**Calculated maximum shift of a host atom, density of states near the Fermi level, defect formation energy and outward shift of the neighbours for a set of point defects in crystals that contain tellurium**

Unnamed-code calculations with PBE+D3(BJ) give the maximum shift of a host atom, density of states near the Fermi level, defect formation energy and outward shift of the neighbours of the 7 point defects in crystals that contain tellurium listed here.

| crystal | crystal structure | defect | max. shift of a host atom (Å) | DOS within 0.4 eV of the Fermi level (states/eV per atom) | defect formation energy (eV) | mean outward shift of neighbours (Å) |
|---|---|---|---|---|---|---|
| TiMoTe2Se2 | P3m1 | Se-on-Te antisite (next to 3 Mo), cell of 24 atoms | 0.041 | 0.456 | -0.6 | -0.04 |
| Sn2TeSeS2 | P3m1 | Sn-on-Te antisite (site 2 of 2), cell of 36 atoms | 0.318 | 0.291 | -0.3 | 0.04 |
| ZrHfTe2Se2 | P3m1 | Zr-on-Hf antisite, cell of 24 atoms | 0.022 | 0.245 | -0.1 | 0.02 |
| PtSnTe4 | P2/m | Sn-on-Pt antisite, cell of 24 atoms | 0.234 | 0.433 | 1.0 | 0.22 |
| Cu2TeSe | Pmm2 | Se vacancy, cell of 31 atoms | 0.795 | 0.448 | 1.0 | 0.12 |
| WTe2 | Pmn2_1 | W vacancy (site 1 of 2), cell of 23 atoms | 0.929 | 0.447 | 1.5 | 0.04 |
| WMo3Te7S | Pm | Mo vacancy (site 2 of 3), cell of 47 atoms | 0.327 | 0.387 | 2.3 | -0.06 |

The outward shift of the neighbours is largest for the Sn-on-Pt antisite in PtSnTe4, at 0.22 Å, and smallest for the Mo vacancy in WMo3Te7S, at -0.06 Å. The maximum shift of a host atom appears unrelated to the outward shift of the neighbours within this set.

The defects are neutral, and their energies refer to atoms exchanged with the pure elements.